### Computed defect formation energy and gap between filled and empty levels for a set of point defects in crystals that contain tin

The table lists the defect formation energy and gap between filled and empty levels of 10 point defects in crystals that contain tin, which I calculated with PBE in VASP 6.6.1.

```
crystal     crystal structure                                                            defect  defect formation energy (eV)  gap between filled and empty levels (eV)
GeSnO4                   Pnc2               O vacancy (next to 2 Ge and 1 Sn), cell of 23 atoms                         3.733                                     1.204
SnSe2                       –                        Sn-on-Se antisite, sheet, cell of 36 atoms                         1.715                                     0.261
Sn3N4                  P6_3/m                         N vacancy (site 2 of 2), cell of 27 atoms                         0.786                                     0.000
Ge2Sn2Se3S                R3m                                Sn-on-S antisite, cell of 32 atoms                         1.984                                     0.000
Si5SnC6                  P3m1                  C-on-Si antisite (site 3 of 5), cell of 48 atoms                         4.289                                     0.806
Ge3Sn                    P3m1                 Sn-on-Ge antisite (site 2 of 6), cell of 32 atoms                        -0.175                                     0.000
Ba2TiSnO6                Amm2               O vacancy (next to 1 Sn and 1 Ti), cell of 29 atoms                         3.918                                     1.160
PtSn2Se3S3                  –  S-on-Sn antisite (next to 3 S and 3 Se), sheet, cell of 27 atoms                         2.465                                     1.034
Si14GeSn                 Amm2                        Si vacancy (site 7 of 7), cell of 31 atoms                         2.968                                     0.000
GeSn3O8                  P2/m                                 Li interstitial, cell of 25 atoms                        -1.238                                     0.000
```

The defect formation energy and the gap between filled and empty levels tend to go together: a higher defect formation energy mostly comes with a larger gap between filled and empty levels. Compared with the Sn-on-Se antisite in SnSe2, the Si vacancy in Si14GeSn has a higher defect formation energy (2.968 eV against 1.715 eV) and still a gap between filled and empty levels that is smaller (0.000 eV against 0.261 eV). The defect formation energy ranges from -1.238 eV for the Li interstitial in GeSn3O8 to 4.289 eV for the C-on-Si antisite in Si5SnC6. All defects are neutral. Their energies are for atoms exchanged with the pure elements.